Listed below are the outward shift of the neighbours, maximum shift of a host atom and defect formation energy of 10 point defects in crystals that contain cerium. All values are calculated, with MACE-MPA-0 as the method and MACE 0.3.16 as the program.

| crystal | crystal structure | defect | mean outward shift of neighbours (Å) | max. shift of a host atom (Å) | defect formation energy (eV) |
|---|---|---|---|---|---|
| LaCeH4 | R-3m | Ce-on-La antisite, cell of 24 atoms | -0.040 | 0.04 | 0.4 |
| CeCo2Si2 | I4/mmm | Si vacancy, cell of 24 atoms | 0.025 | 0.09 | 3.3 |
| CeRhAs | Pnma | As-on-Rh antisite, cell of 24 atoms | 0.099 | 0.26 | 1.1 |
| CeHfO4 | C2/c | Ce-on-Hf antisite, cell of 24 atoms | 0.117 | 0.22 | 0.7 |
| CeAs | rock salt | Ce vacancy, cell of 31 atoms | 0.068 | 0.07 | 1.1 |
| Ce2ZrS6 | P-3m1 | Ce vacancy, cell of 35 atoms | 0.193 | 0.92 | 7.7 |
| LaCeSb2Te2 | P4mm | La-on-Ce antisite, cell of 24 atoms | 0.037 | 0.05 | -0.4 |
| LaCe2O3 | P-3m1 | O vacancy (next to 6 Ce), cell of 23 atoms | 0.027 | 0.03 | 6.9 |
| CeNiAs | P6_3/mmc | Ni vacancy, cell of 23 atoms | -0.052 | 0.05 | 0.7 |
| CeAl2 | cubic Laves | Ce-on-Al antisite, cell of 24 atoms | 0.129 | 0.14 | 0.9 |

The table shows a tendency for maximum shift of a host atom and outward shift of the neighbours to increase together, though not without exceptions. The Ni vacancy in CeNiAs and the O vacancy in LaCe2O3 form an exception: the larger maximum shift of a host atom belongs to the Ni vacancy in CeNiAs (0.05 Å, compared with 0.03 Å), whereas its outward shift of the neighbours (-0.052 Å) is smaller than that of the O vacancy in LaCe2O3 (0.027 Å). The maximum shift of a host atom ranges from 0.03 Å for the O vacancy in LaCe2O3 to 0.92 Å for the Ce vacancy in Ce2ZrS6. The defects treated here are neutral. The energies correspond to atoms exchanged with the pure elements.